# Calculated density and volume per atom of crystals of three elements

For 15 crystals of three elements, the density and volume per atom were calculated with MACE-MPA-0 using MACE, and the results are collected in the following table. Derived from the formula alone, the mean atomic mass is not a calculated result.

```
crystal,structure,density (g/cm³),mean atomic mass (u),volume per atom (Å³)
AlInIr6,P4/mmm,17.78,161.89,15.12
TiPtPb,half-Heusler,11.70,150.05,21.30
HfAu4S4,I-42m,8.79,121.62,22.96
Sr4Te3Se,Pm-3m,4.64,101.53,36.35
GeSn3Se4,P4/mmm,5.85,93.08,26.40
NaMnSb,P4/nmm,4.59,66.56,24.08
In3Cu5O4,Cm,6.13,60.52,16.38
BaNiO2,Cmcm,5.69,57.01,16.64
Nb2PbO6,R3,6.21,54.33,14.54
CrCd2O4,I4/mmm,6.60,48.69,12.24
Si4Ge3C,Amm2,3.82,42.78,18.59
VMnC,I-4m2,6.26,39.30,10.42
WMoB8,C2/m,7.03,36.63,8.65
Ti3VN4,Pm-3m,5.62,31.32,9.25
LiNiO2,C2/m,4.63,24.41,8.75
```

A tendency can be seen for the mean atomic mass to be higher in crystals whose volume per atom is larger. For NaMnSb and AlInIr6 the tendency does not hold. With 24.08 Å³, the volume per atom of NaMnSb is larger than the 15.12 Å³ of AlInIr6, yet its mean atomic mass, 66.56 u, is lower than 161.89 u. At one end of the range lies Sr4Te3Se, with a volume per atom of 36.35 Å³. At the other lies WMoB8, with 8.65 Å³.